**Point defects in crystals that contain silicon: distance to the site's neighbours and maximum gap near the Fermi level**

Here are 7 point defects in crystals that contain silicon, each with its distance to the site's neighbours and maximum gap near the Fermi level. None of these numbers is measured. They come from PBE calculations that I ran in GPAW.

```
crystal  crystal structure                                          defect  mean distance to neighbours (Å)  max. gap near the Fermi level (eV)
TiSiC2              P6_3mc                                          25% Sb                             2.15                                 0.4
Si                   I-43m                                         4.35% P                             2.35                                 1.2
SiGeO4             P-42_1m                      Sb-doped, cell of 24 atoms                             2.03                                 1.3
Si5Ge                 P3m1                      Sb-doped, cell of 36 atoms                             2.59                                 0.4
SiO2                rutile                                         12.5% N                             1.83                                 3.2
SiC                  I-4m2  25% B, +0.5% biaxial strain in the (001) plane                             1.98                                 0.9
SiGe           zinc blende                                         3.7% Ga                             2.45                                 0.5
```

Crystals with a larger distance to the site's neighbours mostly turn out to have a smaller maximum gap near the Fermi level. SiGe with 3.7% Ga and TiSiC2 with 25% Sb break the pattern. With 2.45 Å, SiGe with 3.7% Ga has the larger distance to the site's neighbours (against 2.15 Å for TiSiC2 with 25% Sb), while its maximum gap near the Fermi level of 0.5 eV is larger than the 0.4 eV of TiSiC2 with 25% Sb. If I separate the 3 crystals that contain germanium from the others, their mean distance to the site's neighbours comes to 2.36 Å, compared with 2.08 Å.